This table gives mean nearest-neighbour distance, band gap, density and formation energy for 11 crystals that contain indium. The values are not measured. They were calculated with PBE, using CP2K. Whether each of these crystals can be made is not something this kind of calculation can tell. Some of them exist only on paper.

```json
[
  {"crystal": "InCuW2O8", "structure": "P2", "mean nearest-neighbour distance (Å)": 1.898, "band gap (eV)": 0.505, "density (g/cm³)": 7.73, "formation energy (eV/atom)": -1.83},
  {"crystal": "Li7InO4", "structure": "C2/m", "mean nearest-neighbour distance (Å)": 1.877, "band gap (eV)": 0.725, "density (g/cm³)": 2.33, "formation energy (eV/atom)": -1.41},
  {"crystal": "Sc2AlInN4", "structure": "Pmm2", "mean nearest-neighbour distance (Å)": 2.185, "band gap (eV)": 1.311, "density (g/cm³)": 5.31, "formation energy (eV/atom)": -1.06},
  {"crystal": "Al3InN4", "structure": "P3m1", "mean nearest-neighbour distance (Å)": 1.925, "band gap (eV)": 1.349, "density (g/cm³)": 4.37, "formation energy (eV/atom)": -0.93},
  {"crystal": "Al2Ga2InAs5", "structure": "R3m", "mean nearest-neighbour distance (Å)": 2.509, "band gap (eV)": 0.153, "density (g/cm³)": 4.53, "formation energy (eV/atom)": -0.38},
  {"crystal": "Ga5InAs4P2", "structure": "Pm", "mean nearest-neighbour distance (Å)": 2.456, "band gap (eV)": 0.218, "density (g/cm³)": 4.79, "formation energy (eV/atom)": -0.34},
  {"crystal": "In2SnTe2S2", "structure": "I-4m2", "mean nearest-neighbour distance (Å)": 2.721, "band gap (eV)": 0.000, "density (g/cm³)": 5.51, "formation energy (eV/atom)": -0.28},
  {"crystal": "In7As3P4", "structure": "R3m", "mean nearest-neighbour distance (Å)": 2.610, "band gap (eV)": 0.000, "density (g/cm³)": 4.88, "formation energy (eV/atom)": -0.25},
  {"crystal": "Li3In", "structure": "I4/mmm", "mean nearest-neighbour distance (Å)": 2.970, "band gap (eV)": 0.000, "density (g/cm³)": 3.02, "formation energy (eV/atom)": -0.25},
  {"crystal": "GaIn5As3P3", "structure": "P31m", "mean nearest-neighbour distance (Å)": 2.552, "band gap (eV)": 0.000, "density (g/cm³)": 4.89, "formation energy (eV/atom)": -0.25},
  {"crystal": "GaInAu4", "structure": "C2", "mean nearest-neighbour distance (Å)": 2.688, "band gap (eV)": 0.000, "density (g/cm³)": 13.97, "formation energy (eV/atom)": -0.13}
]
```

The mean nearest-neighbour distance and the band gap tend to move in opposite directions: a larger mean nearest-neighbour distance usually goes with a smaller band gap. Sc2AlInN4 and InCuW2O8 do not follow this tendency. Sc2AlInN4 has the larger mean nearest-neighbour distance (2.185 Å against 1.898 Å), but its band gap is larger (1.311 eV against 0.505 eV). For InCuW2O8 and Al3InN4, the mean nearest-neighbour distance is 1.898 Å and 1.925 Å, respectively, which is nearly the same. The band gap is 0.505 eV and 1.349 eV, which is clearly different. If we take the 3 crystals that contain aluminium, their average band gap is 0.938 eV. The remaining crystals average 0.181 eV.